Overview of density of states near the Fermi level, substitution energy and change in volume per atom in magnesium-doped crystals

This table collects calculated density of states near the Fermi level, substitution energy and change in volume per atom for 18 magnesium-doped crystals. The calculations used PBE and were carried out in VASP.

```
crystal     crystal structure                                                               defect  DOS within 0.4 eV of the Fermi level (states/eV per atom)  substitution energy (eV)  change in volume (%)
LiPt2             cubic Laves                                           Mg-doped, cell of 24 atoms                                                      0.365                    -0.750                   0.3
AgInTe2                   R3m                                           Mg-doped, cell of 28 atoms                                                      0.212                    -1.193                   1.1
InAuSb2                   R3m                                           Mg-doped, cell of 28 atoms                                                      0.654                     0.214                  -0.5
Ba2TiNbO6              P4/mmm                                           Mg-doped, cell of 40 atoms                                                      0.129                     0.544                   1.1
HfTiC2                   R-3m                                           Mg-doped, cell of 28 atoms                                                      0.245                     4.390                   1.2
Si5C                     C2/m                                           Mg-doped, cell of 24 atoms                                                      0.157                     1.380                  -1.7
Ti3WC4                   R-3m                                           Mg-doped, cell of 32 atoms                                                      0.264                     3.814                   0.7
Li4In2CdPd                R3m                                           Mg-doped, cell of 32 atoms                                                      0.345                     0.287                   0.2
Al2Ga2AsN3               P3m1                                           Mg-doped, cell of 32 atoms                                                      0.079                    -0.370                   0.5
ScTi3N4                 Pm-3m                                           Mg-doped, cell of 32 atoms                                                      0.362                     1.442                   0.4
ScIr2             cubic Laves                                           Mg-doped, cell of 24 atoms                                                      0.790                     1.496                  -0.1
RuBiO3                    R3c                                           Mg-doped, cell of 30 atoms                                                      0.690                    -2.874                  -0.7
AgSbTe2                  R-3m                                           Mg-doped, cell of 28 atoms                                                      0.228                    -1.139                   0.9
Ga3Sb2As                 P3m1                                           Mg-doped, cell of 24 atoms                                                      0.141                     0.319                   0.8
ZnAl4Pd                  I222  Mg-doped, −1.2% biaxial strain in the (100) plane, cell of 24 atoms                                                      0.352                     0.767                   1.2
In3Sb2P                  P3m1                                           Mg-doped, cell of 24 atoms                                                      0.159                    -0.084                  -1.1
LiNiO2               I4_1/amd                                           Mg-doped, cell of 32 atoms                                                      0.373                    -1.578                   1.3
InTl                     R-3m                                           Mg-doped, cell of 32 atoms                                                      0.574                     0.020                  -0.7
```

The largest and smallest values of substitution energy are found for Mg-doped HfTiC2 (4.390 eV) and Mg-doped RuBiO3 (-2.874 eV) respectively. Sorting by substitution energy does not produce any recognizable order in the density of states near the Fermi level. Splitting the table, the 3 crystals that contain carbon give a mean substitution energy of 3.195 eV and the others a mean of -0.193 eV.